Calculated volume per atom and density of crystals that contain zirconium

The calculations cover 12 crystals that contain zirconium. They were run with PBE in VASP. The table collects the resulting volume per atom and density. Mean atomic mass needs no calculation of the crystal. The formula fixes it.

\begin{tabular}{lrrrr}
\hline
crystal & structure & volume per atom (Å³) & mean atomic mass (u) & density (g/cm³) \\
\hline
Ca3Zr & Cu3Au type & 34.4 & 53 & 2.56 \\
ZrIn2S2 & P-3m1 & 24.4 & 77 & 5.24 \\
ZrIn2Se3 & P-4m2 & 23.4 & 93 & 6.60 \\
ZrBr3 & Fm-3m & 22.8 & 83 & 6.01 \\
Zr3S2 & R-3m & 19.4 & 68 & 5.78 \\
YZr2O2 & P6/mmm & 17.9 & 61 & 5.64 \\
ZrTiSi4 & F222 & 15.5 & 42 & 4.49 \\
ZrC & wurtzite & 15.4 & 52 & 5.55 \\
ZrNb2N3 & P-6m2 & 14.0 & 53 & 6.30 \\
ZrTa2C2 & C2/m & 13.6 & 95 & 11.68 \\
Zr2MnN2 & I4/mmm & 12.4 & 53 & 7.09 \\
ZrTa2N4 & I4/mmm & 11.6 & 73 & 10.43 \\
\hline
\end{tabular}

A larger volume per atom usually means a lower density in this table. The link is a tendency, not an exact one. Compare ZrIn2Se3 with ZrC. The volume per atom of ZrIn2Se3 is larger, 23.4 Å³ against 15.4 Å³. But the density of ZrIn2Se3 is higher, 6.60 g/cm³ against 5.55 g/cm³. ZrIn2Se3 has the larger volume per atom. Yet ZrIn2Se3 is the denser of the two. The reason is atomic mass. Its mean atomic mass is 93 u, against 52 u for ZrC. Density is mean atomic mass over volume per atom, so the heavier atoms decide.